Minimum optical phonon frequency, elastic constant C44, shear modulus and longitudinal speed of sound of crystals that contain manganese

This table covers 10 crystals that contain manganese. For each, the minimum optical phonon frequency, elastic constant C44, shear modulus and longitudinal speed of sound were computed with MACE-MPA-0. MACE was used.

\begin{tabular}{lrrrr}
\hline
crystal & min. optical phonon at Γ (cm⁻¹) & C44 (GPa) & shear modulus (GPa) & longitudinal speed of sound (km/s) \\
\hline
Mn3Fe5 (Im-3m) & 88 & 142.84 & 82 & 5.1 \\
MnNi9PdPt (P4mm) & 87 & 121.61 & 91 & 5.5 \\
MnCrTe2 (R3m) & 32 & 7.81 & 10 & 3.3 \\
Mn2ReSnC (P4/mmm) & 50 & 46.91 & 64 & 4.4 \\
MnCo3 (P-6m2) & 98 & 77.66 & 92 & 5.8 \\
MnCdO2 (R-3m) & 123 & 42.10 & 50 & 5.7 \\
Mn4Te2SeS (R3m) & 31 & 11.93 & 15 & 3.6 \\
MnW3 (R-3m) & 101 & 126.94 & 125 & 5.2 \\
VMnP2 (P-3m1) & 228 & 203.51 & 99 & 7.2 \\
Mn2ZnAl (P4/mmm) & 156 & 118.28 & 73 & 6.1 \\
\hline
\end{tabular}

The minimum optical phonon frequency ranges from 31 cm⁻¹ for Mn4Te2SeS to 228 cm⁻¹ for VMnP2. When the crystals are compared, a higher minimum optical phonon frequency is usually matched by a higher longitudinal speed of sound. Mn3Fe5 is an exception. Its minimum optical phonon frequency is higher than that of MnNi9PdPt (88 cm⁻¹ against 87 cm⁻¹). Yet its longitudinal speed of sound, 5.1 km/s, is lower than that of MnNi9PdPt, 5.5 km/s.